This table summarizes maximum gap near the Fermi level and maximum atomic spin moment of 10 point defects in crystals that contain titanium, as computed at the LAK level with VASP 6.6.1. Crystal structures were relaxed beforehand with PBE.

| crystal | crystal structure | defect | max. gap near the Fermi level (eV) | max. spin moment of an atom (μB) |
|---|---|---|---|---|
| KNaTiF6 | F-43m | Ba-doped, cell of 36 atoms | 5.375 | 0.2 |
| TiSiO4 | C2 | 12.5% F | 4.326 | 0.5 |
| Zr2HfTiO8 | I-42m | Nb-doped, cell of 24 atoms | 3.216 | 0.7 |
| MgTiB2O6 | R-3 | In-doped, cell of 40 atoms | 3.063 | 0.3 |
| Sr3Ti2O7 | I4/mmm | Sr vacancy (12-fold site), cell of 23 atoms | 2.149 | 0.4 |
| BaSrTi2O6 | P4mm | Ti vacancy (6-fold site), cell of 39 atoms | 2.090 | 0.4 |
| ZrTiO4 | P2_1 | Bi-doped, cell of 24 atoms | 1.927 | 0.2 |
| Ba2HfTiO6 | P4/mmm | V-doped, cell of 40 atoms | 1.461 | 1.0 |
| TiFeO3 | R3c | Ge-doped, cell of 40 atoms | 0.470 | 3.7 |
| TiSiC2 | P3m1 | C vacancy (site 1 of 8), cell of 47 atoms | 0.273 | 0.3 |

Across these crystals, maximum atomic spin moment does not follow maximum gap near the Fermi level in any evident way.